Table of films that contain nitrogen with their computed mean nearest-neighbour distance and surface energy

Let's start with the table. It holds the mean nearest-neighbour distance and surface energy of 10 films that contain nitrogen, all computed with WC in SIESTA.

| crystal | crystal structure | film | mean nearest-neighbour distance (Å) | surface energy (J/m²) |
|---|---|---|---|---|
| Si3N4(0001) | P6_3/m | 4.4 Å | 1.682 | 3.140 |
| Y2Si3N4O3(100) | P-42_1m | 7.6 Å | 1.738 | 2.674 |
| FeN(110) | zinc blende | 6.0 Å | 1.764 | 1.749 |
| MgZn2N2(11-20) | P-3m1 | 9.9 Å | 1.947 | 2.100 |
| Ta3N5(001) | Cmcm | 10.2 Å | 1.951 | 1.940 |
| TiMoN(110) | I4_1md | 4.4 Å | 1.961 | 3.099 |
| SrLi4N2(110) | I4_1/amd | 4.0 Å | 2.023 | 1.609 |
| ZrN(10-10) | NiAs type | 5.5 Å | 2.196 | 2.406 |
| ScInN2(110) | P4/mmm | 9.1 Å | 2.222 | 1.090 |
| In3As2N(100) | Imm2 | 6.0 Å | 2.321 | 0.667 |

Of all the crystals here, Si3N4(0001) has the highest surface energy, at 3.140 J/m², and In3As2N(100) has the lowest, at 0.667 J/m². Roughly speaking, the crystals with the higher surface energy are the ones with the smaller mean nearest-neighbour distance, though there are exceptions. Not every pair fits. For TiMoN(110) the surface energy is 3.099 J/m² and for FeN(110) it is 1.749 J/m², so TiMoN(110) is ahead there. Its mean nearest-neighbour distance, however, is larger: 1.961 Å for TiMoN(110), 1.764 Å for FeN(110). There is a further exception when you compare ZrN(10-10) with Ta3N5(001). The surface energy of ZrN(10-10) is higher (2.406 J/m² versus 1.940 J/m²). Its mean nearest-neighbour distance is nevertheless larger, 2.196 Å against 1.951 Å for Ta3N5(001).